FLEUR MaX-R8.1 was used with WC to calculate density of states near the Fermi level and Fermi velocity. The calculations cover 7 crystals of space group Cmmm. The table below gives the results. PBEsol was used for an earlier relaxation of the crystal structures. Unlike the other values, the mean atomic mass requires no calculation. The formula determines it.

```
crystal  DOS within 0.2 eV of the Fermi level (states/eV per atom)  mean Fermi velocity (×10⁵ m/s)  mean atomic mass (u)
TaW3                                                          0.38                             7.5                   183
VW3                                                           0.47                             6.1                   151
TiNbSi2                                                       0.53                             4.2                    49
MgW                                                           0.53                             5.0                   104
AgW                                                           0.65                             5.6                   146
TiW                                                           1.35                             4.2                   116
TaNb                                                          1.39                             5.4                   137
```

The Fermi velocity and the mean atomic mass mostly rise together. Where the Fermi velocity is higher, the mean atomic mass is usually higher too. MgW and TiW are an example of an exception. Although the Fermi velocity of MgW is higher, at 5.0 ×10⁵ m/s against 4.2 ×10⁵ m/s, its mean atomic mass is lower, at 104 u against 116 u.